We calculate densities of states near the Fermi level for 6 crystals with the rutile structure that contain oxygen with MS2, using VASP 6.6.1, and list them below. These calculations use structures relaxed earlier with PBEsol. The mean atomic mass is not a calculated result. It follows from the formula.

| crystal | mean atomic mass (u) | DOS within 0.2 eV of the Fermi level (states/eV per atom) |
|---|---|---|
| ReO2 | 73 | 0.63 |
| WO2 | 72 | 0.29 |
| TaO2 | 71 | 0.39 |
| TeO2 | 53 | 0.06 |
| SbO2 | 51 | 0.30 |
| NbO2 | 42 | 0.47 |

- The density of states near the Fermi level ranges from 0.06 states/eV per atom for TeO2 to 0.63 states/eV per atom for ReO2.
- Sorted by mean atomic mass, the crystals show no clear pattern in density of states near the Fermi level.
- The crystals ReO2 and WO2 have nearly the same mean atomic mass, 73 u and 72 u, but clearly different densities of states near the Fermi level, 0.63 states/eV per atom and 0.29 states/eV per atom.